Calculated gap between filled and empty levels and distance to the site's neighbours for manganese-doped crystals that contain oxygen

This page collects calculated values of gap between filled and empty levels and distance to the site's neighbours for 10 manganese-doped crystals that contain oxygen. All calculations were carried out in VASP with PBE.

| crystal | crystal structure | defect | gap between filled and empty levels (eV) | mean distance to neighbours (Å) |
|---|---|---|---|---|
| ScZnInO4 | Imma | Mn-doped, cell of 28 atoms | 0.07 | 2.082 |
| BiFeO3 | R3c | Mn-doped, cell of 30 atoms | 0.18 | 2.005 |
| MgZn5O6 | R3 | Mn-doped, cell of 24 atoms | 0.00 | 2.050 |
| MgZn2O3 | Imm2 | Mn-doped, cell of 30 atoms | 0.15 | 2.049 |
| MgZn4O5 | R3m | Mn-doped, cell of 30 atoms | 0.00 | 2.041 |
| MgZnO2 | Pmn2_1 | Mn-doped, cell of 32 atoms | 0.43 | 2.053 |
| ScFeBi2O6 | R3 | Mn-doped, cell of 40 atoms | 0.25 | 2.071 |
| MgZn3O4 | Amm2 | Mn-doped, cell of 32 atoms | 0.03 | 2.050 |
| MgZnCdO3 | P3m1 | Mn-doped, cell of 24 atoms | 0.00 | 2.202 |
| ScSbO4 | Cmmm | Mn-doped, cell of 24 atoms | 0.00 | 2.040 |

Comparing the gap between filled and empty levels with the distance to the site's neighbours across the table reveals no consistent pattern.